Crystals that contain barium compared by minimum direct gaps

The table lists the minimum direct gaps of 7 crystals that contain barium, calculated with RPBE in ABINIT. Before these calculations, the crystal structures were relaxed with PBEsol. We take the mean atomic mass from the chemical formula. No calculation is needed for it.

```
crystal    structure  minimum direct gap (eV)  mean atomic mass (u)
BaZr2PbO6       Pmm2                    3.692                    62
BaTi2PbO6       Pmm2                    2.247                    54
BaHf2PbO6       Pmm2                    3.834                    80
BaSrTi2O6      Fm-3m                    1.905                    42
BaSn2PbO6       Pmm2                    1.872                    68
BaTi2PbO6       Amm2                    2.516                    54
Ba4Te3Se       Pm-3m                    1.649                   126
```

Across the table, the minimum direct gap and the mean atomic mass vary without any evident connection.